The table lists the net spin moment per atom and density of states near the Fermi level of 7 films that contain vanadium, calculated with HSE06 in the unnamed plane-wave code. Structure relaxation had been done separately with PBEsol.

```
crystal	film	net moment per atom (μB)	DOS within 0.2 eV of the Fermi level (states/eV per atom)
Ti8V4C3O3(110)	7 Å, V at the surface	0.45	0.269
NbVIr2(101)	9 Å, V at the surface	0.46	0.495
Nb3V2Rh5(101)	11 Å, V at the surface	0.43	0.510
Zr2Ti3V10C10(11-20)	7 Å, Zr at the surface	0.18	0.223
Ti3V10Mo2C10(11-20)	7 Å, Mo at the surface	0.22	0.314
Ta5V3Pd(100)	10 Å, V at the surface	0.77	0.717
V4SeO7(110)	13 Å, Se at the surface	0.38	0.074
```

The values of net spin moment per atom span from 0.77 μB for Ta5V3Pd(100) down to 0.18 μB for Zr2Ti3V10C10(11-20). Crystals with a higher density of states near the Fermi level tend to have a larger net spin moment per atom. Nb3V2Rh5(101) has a higher density of states near the Fermi level than Ti8V4C3O3(110), 0.510 states/eV per atom against 0.269 states/eV per atom. Its net spin moment per atom is nevertheless smaller, 0.43 μB against 0.45 μB.